### Table of mean nearest-neighbour distance, heat capacity at 300 K and entropy at 298 K, crystals of three elements

The table below lists mean nearest-neighbour distance, heat capacity at 300 K and entropy at 298 K for 6 crystals of three elements. All values were calculated with PBEsol in VASP 6.6.1.

\begin{tabular}{lrrr}
\hline
crystal & mean nearest-neighbour distance (Å) & isobaric heat capacity at 300 K (J/(K·mol of atoms)) & entropy at 298 K (J/(K·mol of atoms)) \\
\hline
Rb3KI4 (Pm-3m) & 3.6184 & 26.26 & 58 \\
K4ZnP2 (R-3m) & 2.8112 & 24.52 & 41 \\
LiTlSe2 (I-42d) & 2.5581 & 23.29 & 40 \\
SrHBr (P4/nmm) & 2.7144 & 19.33 & 30 \\
InBP2 (R3m) & 2.1182 & 20.55 & 23 \\
TiMo2B6 (R-3m) & 1.9420 & 16.42 & 14 \\
\hline
\end{tabular}

Rb3KI4 has the largest mean nearest-neighbour distance in the table, at 3.6184 Å. TiMo2B6 has the smallest, at 1.9420 Å. Sorting by mean nearest-neighbour distance roughly sorts by entropy at 298 K too. A larger mean nearest-neighbour distance mostly means a higher entropy at 298 K. Compare SrHBr and LiTlSe2. Mean nearest-neighbour distance: 2.7144 Å and 2.5581 Å. Entropy at 298 K: 30 J/(K·mol of atoms) and 40 J/(K·mol of atoms). So SrHBr has the larger mean nearest-neighbour distance but the lower entropy at 298 K.